We calculated the minimum direct gap and effective electron mass of 14 crystals of space group R-3c with mBJ, using VASP, and collected the results in the table. Before these calculations, the structures had been relaxed with a different method, PBEsol. Unlike the other columns, the mean atomic mass comes from the chemical formula, not from the calculations.

| crystal | mean atomic mass (u) | minimum direct gap (eV) | electron mass (mₑ) |
|---|---|---|---|
| AlInSe3 | 75.7 | 0.7 | 0.086 |
| Ca4PdSe6 | 67.3 | 0.5 | 0.188 |
| TiHgO3 | 59.3 | 2.7 | 0.643 |
| In2O3 | 55.5 | 3.2 | 0.279 |
| LiBiO3 | 52.8 | 1.3 | 0.674 |
| AlInS3 | 47.6 | 2.4 | 0.198 |
| InF3 | 43.0 | 7.9 | 0.661 |
| Ca4PdS6 | 41.7 | 1.1 | 0.371 |
| AlInO3 | 38.0 | 3.9 | 0.359 |
| Ga2O3 | 37.5 | 5.1 | 0.320 |
| Ca4PdO6 | 33.0 | 3.0 | 1.816 |
| GaF3 | 31.7 | 8.7 | 0.625 |
| AlF3 | 21.0 | 11.3 | 0.625 |
| Al2O3 | 20.4 | 7.9 | 0.415 |

There is a clear tendency in the table. Crystals whose minimum direct gap is larger usually have a mean atomic mass that is lower. An exception is In2O3: its minimum direct gap is larger than that of Ca4PdS6 (3.2 eV against 1.1 eV), yet its mean atomic mass is higher (55.5 u against 41.7 u). The same happens with InF3 and Ca4PdO6: the minimum direct gap of InF3 is larger (7.9 eV against 3.0 eV), but its mean atomic mass of 43.0 u is higher than the 33.0 u of Ca4PdO6.